## Density, mean nearest-neighbour distance and Young's modulus computed for a set of crystals that contain titanium

The values of density, mean nearest-neighbour distance and Young's modulus shown here for 9 crystals that contain titanium were obtained from calculations with PET-OMAD-S, run in UPET 0.3.1. The mean atomic mass is not a result of the calculations, but follows directly from the chemical formula.

\begin{tabular}{lrrrrr}
\hline
crystal & structure & density (g/cm³) & mean atomic mass (u) & mean nearest-neighbour distance (Å) & Young's modulus (GPa) \\
\hline
TiMoN & I-4m2 & 7.5 & 53 & 2.025 & 270.2 \\
HfTi7N8 & P2/m & 6.8 & 39 & 2.102 & 398.6 \\
Ba2HfTiO6 & Amm2 & 7.3 & 60 & 2.119 & 220.7 \\
Zr2Hf2TiN5 & I4mm & 9.8 & 66 & 2.184 & 361.3 \\
TiMoSi2 & P-6m2 & 5.7 & 50 & 2.558 & 174.7 \\
ZrTi2VSi4 & Pmmm & 5.0 & 44 & 2.580 & 134.8 \\
TiSi & Cmmm & 4.5 & 38 & 2.626 & 133.7 \\
TiTa2Al8W & Imm2 & 7.2 & 67 & 2.695 & 153.6 \\
TiNbMo2 & Heusler & 8.7 & 83 & 2.738 & 99.2 \\
\hline
\end{tabular}

In most pairs of crystals, the one with the larger mean nearest-neighbour distance has the lower Young's modulus. The comparison of HfTi7N8 with TiMoN runs against the tendency: the mean nearest-neighbour distance of HfTi7N8 is larger (2.102 Å against 2.025 Å), whereas its Young's modulus is higher (398.6 GPa against 270.2 GPa). Among these crystals, HfTi7N8 has the highest Young's modulus, 398.6 GPa, and TiNbMo2 has the lowest, 99.2 GPa.